**Results: transverse speed of sound, shear modulus, elastic constant C11 and lattice parameter a of crystals of space group P-4m2 that contain cobalt**

Below are the transverse speed of sound, shear modulus, elastic constant C11 and lattice parameter a of 13 crystals of space group P-4m2 that contain cobalt. Every value was computed with MACE-MPA-0 using MACE.

| crystal | transverse speed of sound (km/s) | shear modulus (GPa) | C11 (GPa) | a (Å) |
|---|---|---|---|---|
| HoGa3Cd2Co | 2.185 | 38 | 120.53 | 4.34 |
| Fe3Co2Cu7 | 2.672 | 60 | 189.58 | 3.67 |
| FeCo4Ni3 | 3.398 | 101 | 273.29 | 3.54 |
| Mg2Co3Cu3C2 | 3.029 | 60 | 284.00 | 3.82 |
| Co4Ni3Cu | 3.425 | 104 | 292.86 | 3.56 |
| Mg2Fe3Co3C2 | 3.625 | 82 | 295.84 | 3.81 |
| TiNb3Co8 | 2.796 | 68 | 312.28 | 4.76 |
| TiCo3Ru3Mo | 3.214 | 102 | 316.39 | 3.77 |
| Co3Ni3PtW | 2.970 | 112 | 321.73 | 3.62 |
| Co4Ni3Mo | 3.501 | 114 | 323.23 | 3.57 |
| TiTa3Co8 | 2.542 | 75 | 329.81 | 4.76 |
| TiCo3Rh3Mo | 3.428 | 116 | 351.62 | 3.76 |
| Nb2Co3Ir3 | 3.048 | 131 | 411.75 | 3.81 |

- On the whole, crystals with a higher shear modulus also have a higher elastic constant C11, though the trend is not strict.
- This does not hold for Co4Ni3Cu and TiTa3Co8. The shear modulus of Co4Ni3Cu is higher (104 GPa against 75 GPa), but its elastic constant C11 of 292.86 GPa is lower than the 329.81 GPa of TiTa3Co8.
- Of the crystals in the table, 3 contain molybdenum. Their mean shear modulus is 111 GPa, while that of the others is 83 GPa.
- Nb2Co3Ir3 has the highest shear modulus in the table, at 131 GPa, while HoGa3Cd2Co has the lowest shear modulus, at 38 GPa.

Calculations of this kind do not show whether all of these crystals can be made, and some of them exist only on paper.